## The Young's modulus and bulk modulus of crystals that contain rhenium

Calculated values of the Young's modulus and bulk modulus are given below for 13 crystals that contain rhenium. They were obtained with PET-OMat-S, using UPET. The column of mean atomic masses is derived from the formulae and does not depend on the calculations.

| crystal | Young's modulus (GPa) | bulk modulus (GPa) | mean atomic mass (u) |
|---|---|---|---|
| MnReS4 (P2/m) | 225 | 95.5 | 62 |
| ErAg4Re (F-43m) | 90 | 101.4 | 131 |
| MnAl2ReSn2 (P-4m2) | 131 | 101.6 | 89 |
| ErNi4Re (F-43m) | 123 | 161.5 | 98 |
| LaYRe4Si2C2 (Amm2) | 184 | 198.0 | 105 |
| ScRe2SiC (Cmcm) | 160 | 208.0 | 91 |
| Re3MoO12 (P4/mmm) | 278 | 224.6 | 53 |
| GaAuRe2 (P4/mmm) | 223 | 226.9 | 160 |
| FePt2Re (Pmmm) | 295 | 241.5 | 158 |
| ZrTi3Re8 (P3m1) | 156 | 255.8 | 144 |
| ScReC2 (P6_3/mmc) | 415 | 263.1 | 64 |
| Re5Mo3 (P4/mmm) | 258 | 301.8 | 152 |
| VIr6Re (P-6m2) | 498 | 363.2 | 174 |

As a rule, though not without exceptions, the crystals with the higher Young's moduli are also those with the higher bulk moduli. The tendency does not hold for MnReS4 and ZrTi3Re8. Here MnReS4 has the higher Young's modulus (225 GPa, against 156 GPa for ZrTi3Re8), but its bulk modulus, 95.5 GPa, is lower than the 255.8 GPa found for ZrTi3Re8. Another deviation is observed for FePt2Re and Re5Mo3. Of the two, the higher Young's modulus belongs to FePt2Re, at 295 GPa against 258 GPa, whereas the bulk modulus of FePt2Re is lower, at 241.5 GPa against 301.8 GPa. The crystals MnReS4 and GaAuRe2 have nearly the same Young's modulus (225 GPa and 223 GPa), yet their bulk moduli differ clearly (95.5 GPa and 226.9 GPa). The calculations do not establish that every one of these crystals can be made, and a number of them exist only on paper.